In the unnamed code, we ran r2SCAN calculations on 6 crystals that contain copper. The table holds the resulting Fermi velocity, maximum zone-centre phonon frequency without LO shift and minimum optical phonon frequency.

| crystal | structure | mean Fermi velocity (×10⁵ m/s) | max. phonon at Γ, no LO shift (cm⁻¹) | min. optical phonon at Γ (cm⁻¹) |
|---|---|---|---|---|
| Cu2O | antifluorite | 1.083 | 85 | -318.9 |
| AlCuPt2 | I4/mmm | 10.076 | 282 | 95.5 |
| AlCuPd2 | I4/mmm | 10.333 | 275 | 119.4 |
| AlCuRu2 | Heusler | 3.704 | 337 | 155.8 |
| AlCoCuRu | P4mm | 3.255 | 305 | 178.8 |
| Cu2C | antifluorite | 6.957 | 345 | 207.9 |

The highest Fermi velocity in the table belongs to AlCuPd2 and the lowest Fermi velocity to Cu2O. In this table, the maximum zone-centre phonon frequency without LO shift and the Fermi velocity show no clear relation. A negative entry in this table is not a true negative frequency but an imaginary one. Its presence shows that the structure is not stable in this form.